## A comparison of minimum direct gaps across crystals of the CdI2 type

For 10 crystals of the CdI2 type, we collect here the minimum direct gaps as obtained from HSE06@PBE calculations carried out in GPAW. The crystal structures entering these calculations had been relaxed with PBE+D3(BJ) in a prior step. The mean atomic mass is not a result of the calculations but follows directly from the chemical formula.

| crystal | mean atomic mass (u) | minimum direct gap (eV) |
|---|---|---|
| MgI2 | 92.7 | 4.7 |
| SnS2 | 60.9 | 2.6 |
| HfO2 | 70.2 | 6.8 |
| MgF2 | 20.8 | 9.0 |
| BaCl2 | 69.4 | 6.3 |
| CdCl2 | 61.1 | 4.9 |
| BaI2 | 130.4 | 4.7 |
| SiS2 | 30.7 | 2.8 |
| MgBr2 | 61.4 | 5.6 |
| MgCl2 | 31.7 | 6.9 |

The mean atomic mass does not follow the minimum direct gap in any recognizable way across these crystals.